This table holds calculated mean nearest-neighbour distance and band gap for 14 crystals that contain titanium. The method is PBE+U, and the program is VASP 6.6.1. Mean atomic mass comes from the formula, not from the calculations.

| crystal | structure | mean nearest-neighbour distance (Å) | mean atomic mass (u) | band gap (eV) |
|---|---|---|---|---|
| Ba2TiTaO6 | P4/mmm | 2.197 | 60 | 0.00 |
| BaTi2SnO6 | P4/mmm | 2.166 | 45 | 2.02 |
| ZrTiGe2O6 | Fm-3m | 2.147 | 38 | 1.59 |
| Ti2Ge3SnO9 | P4/mmm | 2.121 | 38 | 1.49 |
| PbTiO3 | R3m | 2.063 | 61 | 2.35 |
| ZrTiO4 | I-4m2 | 2.010 | 34 | 2.53 |
| BaTiAl2O6 | R32 | 1.954 | 34 | 1.50 |
| TiO2 | P4_2/nmc | 1.927 | 27 | 2.68 |
| Zr2TiSiO8 | I-4m2 | 1.807 | 32 | 3.72 |
| TiSiSn2O8 | I-4m2 | 1.805 | 37 | 1.87 |
| TiGeO4 | F-43m | 1.782 | 31 | 4.05 |
| Zr2TiSi3O12 | P2 | 1.702 | 28 | 4.23 |
| ZrTi2Si3O12 | P1 | 1.694 | 26 | 4.16 |
| TiSi2SnO8 | P-4m2 | 1.667 | 29 | 3.45 |

The largest mean nearest-neighbour distance belongs to Ba2TiTaO6 (2.197 Å), the smallest to TiSi2SnO8 (1.667 Å). The mean atomic mass is mostly higher where the mean nearest-neighbour distance is larger. Against this tendency, the mean nearest-neighbour distance of TiO2 exceeds that of TiGeO4 (1.927 Å against 1.782 Å), while its mean atomic mass is lower: 27 u against 31 u. Some of these crystals exist only on paper, and calculations like these do not show which can be made.